# Lattice parameter c and volume per atom of crystals with the wurtzite structure that contain nitrogen

Using VASP with SCAN, the lattice parameter c and volume per atom were calculated for 6 crystals with the wurtzite structure that contain nitrogen, and the results are collected in the table below.

| crystal | c (Å) | volume per atom (Å³) |
|---|---|---|
| WN | 6.4557 | 11.6 |
| AlN | 4.9698 | 10.4 |
| VN | 5.4858 | 10.5 |
| BN | 4.2044 | 5.9 |
| GaN | 5.1850 | 11.4 |
| InN | 5.7226 | 15.6 |

Crystals with a larger volume per atom mostly have a larger lattice parameter c as well, although this is a tendency and not a strict rule. An exception is GaN: its volume per atom is larger than that of VN (11.4 Å³ against 10.5 Å³), yet its lattice parameter c is smaller (5.1850 Å against 5.4858 Å). Looking at the volume per atom, the two ends of the range are InN with 15.6 Å³ and BN with 5.9 Å³.